**Values of density of states near the Fermi level and density in crystals of three elements**

For 6 crystals of three elements I have put together the density of states near the Fermi level and density below. None of these numbers are measured. They come from PBEsol calculations run in the unnamed plane-wave code. The mean atomic mass is not a result of the calculations. It follows directly from the formula.

| crystal | mean atomic mass (u) | DOS within 0.2 eV of the Fermi level (states/eV per atom) | density (g/cm³) |
|---|---|---|---|
| B4PN3 (P3m1) | 14.5 | 0.09 | 3.385 |
| ZnBe6Ni (R-3m) | 22.3 | 0.19 | 4.210 |
| TiAl4Co (Amm2) | 35.8 | 0.58 | 4.187 |
| LaCoO3 (R-3c) | 49.2 | 0.49 | 7.560 |
| BaPbO3 (R3m) | 78.5 | 0.36 | 8.298 |
| ScPd2Sn (Heusler) | 94.1 | 0.48 | 9.136 |

Of the crystals in the table, ScPd2Sn has the highest density (9.136 g/cm³) and B4PN3 the lowest density (3.385 g/cm³). On the whole, the density goes up with the mean atomic mass: where the mean atomic mass is higher, the density is mostly higher too. Compare TiAl4Co with ZnBe6Ni: the mean atomic mass is 35.8 u for TiAl4Co and 22.3 u for ZnBe6Ni, so TiAl4Co has the higher mean atomic mass. Even so, its density of 4.187 g/cm³ is lower than the 4.210 g/cm³ of ZnBe6Ni.